Listed below are 10 crystals of space group P3m1 together with their minimum optical phonon frequency, elastic constant C12 and elastic constant C11. All values were obtained from PET-OMat-S calculations performed in UPET 0.3.1.

| crystal | min. optical phonon at Γ (cm⁻¹) | C12 (GPa) | C11 (GPa) |
|---|---|---|---|
| Al3CoNiRu | 188.94 | 118.2 | 317.7 |
| TiTaN | 145.02 | 134.3 | 404.8 |
| Hf2TiCN2 | 96.47 | 129.2 | 448.5 |
| Y2AsN | 66.14 | 53.5 | 75.0 |
| Al2GaAs2N | 57.54 | 57.9 | 108.8 |
| Ta3VC2 | 55.58 | 126.0 | 419.6 |
| Al6As5P | 46.73 | 43.0 | 131.3 |
| Zn2Cd2Te3Se | 25.82 | 29.7 | 57.7 |
| Mg2Cd2HgTe5 | 11.49 | 27.9 | 51.8 |
| Hg8Te3SeS4 | 10.30 | 33.2 | 57.2 |

Of the crystals listed, Al3CoNiRu has the highest minimum optical phonon frequency (188.94 cm⁻¹) and Hg8Te3SeS4 the lowest (10.30 cm⁻¹). As a tendency, the minimum optical phonon frequency is higher for crystals whose elastic constant C12 is higher. One case that departs from this is Hf2TiCN2, whose elastic constant C12 of 129.2 GPa exceeds the 118.2 GPa of Al3CoNiRu, while its minimum optical phonon frequency of 96.47 cm⁻¹ is lower than the 188.94 cm⁻¹ of Al3CoNiRu. The 3 crystals that contain tellurium have a mean minimum optical phonon frequency of 15.87 cm⁻¹, compared with 93.77 cm⁻¹ for the others.